Below are maximum zone-centre phonon frequency without LO shift, minimum optical phonon frequency and density of states near the Fermi level of 8 crystals of two elements. All values were calculated with r2SCAN in the unnamed code.

| crystal | structure | max. phonon at Γ, no LO shift (cm⁻¹) | min. optical phonon at Γ (cm⁻¹) | DOS within 0.2 eV of the Fermi level (states/eV per atom) |
|---|---|---|---|---|
| CoSn | NiAs type | 221.75 | 146.6 | 0.847 |
| Al4Pt | I4/mmm | 339.59 | 79.5 | 0.361 |
| NiBi | NiAs type | 208.95 | 93.3 | 0.608 |
| ZrSi2 | I4/mmm | 289.26 | 169.4 | 0.710 |
| GaIn3 | Cmmm | 122.77 | 14.8 | 0.414 |
| ThSi | P6_3/mmc | 250.24 | 62.6 | 0.206 |
| Ge5Sn | Imm2 | 284.17 | 66.8 | 0.009 |
| V3Co | Pm-3n | 378.80 | 171.2 | 0.643 |

- Crystals with a higher density of states near the Fermi level mostly have a higher minimum optical phonon frequency as well.
- CoSn does not fit this trend. Its density of states near the Fermi level is higher than that of V3Co (0.847 states/eV per atom against 0.643 states/eV per atom), yet its minimum optical phonon frequency is lower (146.6 cm⁻¹ against 171.2 cm⁻¹).
- A further exception: GaIn3 has a higher density of states near the Fermi level than Ge5Sn, 0.414 states/eV per atom against 0.009 states/eV per atom, but its minimum optical phonon frequency is lower, 14.8 cm⁻¹ against 66.8 cm⁻¹.
- The highest density of states near the Fermi level belongs to CoSn (0.847 states/eV per atom), the lowest to Ge5Sn (0.009 states/eV per atom).